### Poisson's ratio, transverse speed of sound, lattice parameter b and volume per atom for a set of crystals of space group I2_12_12_1

Below are calculated Poisson's ratio, transverse speed of sound, lattice parameter b and volume per atom for 9 crystals of space group I2_12_12_1. The calculations used SevenNet-l3i5 and ran in SevenNet 0.13.0.

| crystal | Poisson's ratio | transverse speed of sound (km/s) | b (Å) | volume per atom (Å³) |
|---|---|---|---|---|
| SiGeSnN4 | 0.308 | 3.804 | 7.1153 | 12.2 |
| MgZnSiO4 | 0.334 | 3.463 | 6.9850 | 11.7 |
| CdSiSbAs | 0.350 | 1.739 | 6.2432 | 28.0 |
| LiInSeS | 0.293 | 2.007 | 5.9434 | 25.2 |
| SbNO | 0.284 | 1.659 | 5.9293 | 20.5 |
| AlGaAsP | 0.293 | 3.032 | 5.6225 | 22.1 |
| V2CoNiSiGe | 0.414 | 2.474 | 5.4876 | 13.9 |
| AsNO | 0.239 | 2.628 | 5.2164 | 15.8 |
| PNO | 0.104 | 4.451 | 4.8489 | 12.9 |

The volume per atom ranges from 11.7 Å³ for MgZnSiO4 up to 28.0 Å³ for CdSiSbAs. Sort the crystals by volume per atom, and the transverse speed of sound mostly falls as you go. LiInSeS and SbNO go against the trend. The volume per atom is 25.2 Å³ for LiInSeS and 20.5 Å³ for SbNO. But the transverse speed of sound is 2.007 km/s for LiInSeS and 1.659 km/s for SbNO, so it is higher for LiInSeS.